## Calculated values of band gap and effective electron mass across crystals that contain hafnium

We compute the band gap and effective electron mass of 6 crystals that contain hafnium with PBE, using GPAW with local orbitals, and collect the results in the table below. We obtain the mean atomic mass from the chemical formula, not from the calculations.

| crystal | band gap (eV) | electron mass (mₑ) | mean atomic mass (u) |
|---|---|---|---|
| HfTiS4 (Pc) | 0.346 | 0.819 | 59.1 |
| HfWO5 (Pmn2_1) | 0.823 | 0.749 | 63.2 |
| HfAg4SnPb2Se8 (C2) | 0.675 | 0.690 | 110.9 |
| LiHf2CuSe5 (Cmcm) | 0.413 | 0.499 | 91.4 |
| ZrHfPb2O6 (Amm2) | 2.636 | 0.343 | 78.0 |
| Hf3Ge3N8 (Pm) | 1.141 | 0.277 | 61.8 |

The band gap and the effective electron mass run in opposite directions: where the band gap is larger, the effective electron mass is usually smaller. One exception is HfWO5: its band gap is larger than that of LiHf2CuSe5 (0.823 eV against 0.413 eV), yet its effective electron mass is larger (0.749 mₑ against 0.499 mₑ). The effective electron mass ranges from 0.277 mₑ for Hf3Ge3N8 to 0.819 mₑ for HfTiS4.